For 10 crystals that contain selenium, the effective electron mass, effective hole mass and band gap were calculated with RPBE. The calculations were run in GPAW 26.7.0, and the results are collected in the table below. Before these calculations, all structures were relaxed with PBEsol.

| crystal | electron mass (mₑ) | hole mass (mₑ) | band gap (eV) |
|---|---|---|---|
| Zn2CdHgTe2Se2 (Pm) | 0.046 | 0.12 | 0.39 |
| LiIn3As2Se2 (P-4m2) | 0.065 | 0.17 | 0.54 |
| Ge2Pb4TeSe4S (Amm2) | 1.126 | 0.19 | 0.60 |
| Mg2Pb4TeSe4S (Amm2) | 0.215 | 0.19 | 0.69 |
| MgPb2SeS2 (P-3m1) | 0.267 | 0.25 | 0.41 |
| In2SeS (Pmn2_1) | 0.224 | 0.31 | 0.65 |
| GeSeS (C2) | 0.659 | 0.59 | 1.84 |
| Ga2Se3 (P6_122) | 0.146 | 0.61 | 1.33 |
| ScAlGa4In2Se12 (P1) | 0.183 | 0.82 | 0.73 |
| Rb2Se3 (Cmc2_1) | 0.487 | 1.46 | 0.75 |

The table shows a tendency for the band gap to grow as the effective hole mass grows. ScAlGa4In2Se12 and GeSeS run against this tendency. ScAlGa4In2Se12 has the larger effective hole mass (0.82 mₑ against 0.59 mₑ), yet its band gap is smaller (0.73 eV against 1.84 eV). The band gap ranges from 0.39 eV for Zn2CdHgTe2Se2 to 1.84 eV for GeSeS.

Band gaps calculated with RPBE are usually smaller than measured ones.